UPET calculations with PET-OMat-S gave the distance to the site's neighbours and change in volume per atom of the 10 arsenic-doped crystals that contain sulfur set out in the table.

<table>
<tr><th>crystal</th><th>crystal structure</th><th>defect</th><th>mean distance to neighbours (Å)</th><th>change in volume (%)</th></tr>
<tr><td>RbLaS2</td><td>R-3m</td><td>As-doped, cell of 28 atoms</td><td>3.04</td><td>1.2</td></tr>
<tr><td>Zn2SeS</td><td>P3m1</td><td>As-doped, +1% biaxial strain in the (0001) plane, cell of 36 atoms</td><td>2.40</td><td>0.7</td></tr>
<tr><td>CdHgS2</td><td>R3m</td><td>As-doped, cell of 28 atoms</td><td>2.59</td><td>1.2</td></tr>
<tr><td>MgPbSeS</td><td>R3m</td><td>As-doped, cell of 28 atoms</td><td>2.81</td><td>0.8</td></tr>
<tr><td>Cd3SeS2</td><td>P3m1</td><td>As-doped, cell of 36 atoms</td><td>2.59</td><td>0.2</td></tr>
<tr><td>HgS</td><td>zinc blende</td><td>As-doped, cell of 54 atoms</td><td>2.51</td><td>0.1</td></tr>
<tr><td>AlAgS2</td><td>I-42d</td><td>As-doped, cell of 32 atoms</td><td>2.46</td><td>1.1</td></tr>
<tr><td>PbS</td><td>rock salt</td><td>As-doped, cell of 32 atoms</td><td>2.97</td><td>0.0</td></tr>
<tr><td>Li3NbS4</td><td>P-43m</td><td>As-doped, cell of 32 atoms</td><td>2.65</td><td>0.9</td></tr>
<tr><td>ZnCr2S4</td><td>spinel</td><td>As-doped, cell of 28 atoms</td><td>2.44</td><td>0.7</td></tr>
</table>

As far as this table goes, knowing the distance to the site's neighbours of a crystal tells one little about its change in volume per atom.